## Calculated values of Poisson's ratio and minimum optical phonon frequency across crystals of space group P4/mmm that contain ruthenium

For 6 crystals of space group P4/mmm that contain ruthenium, we calculated the Poisson's ratio and minimum optical phonon frequency with PET-OMAD-S, using UPET, and the results are collected in the table below.

| crystal | Poisson's ratio | min. optical phonon at Γ (cm⁻¹) |
|---|---|---|
| TaNb2Ru3 | 0.383 | 49.05 |
| Ti2TaNbRu4 | 0.355 | 123.09 |
| TaNbRu2 | 0.355 | 111.70 |
| AlGaRu2 | 0.301 | 134.88 |
| NbAlRu2 | 0.279 | 161.59 |
| PtRu | 0.271 | 163.48 |

There is a broad tendency for the minimum optical phonon frequency to be lower in crystals whose Poisson's ratio is higher.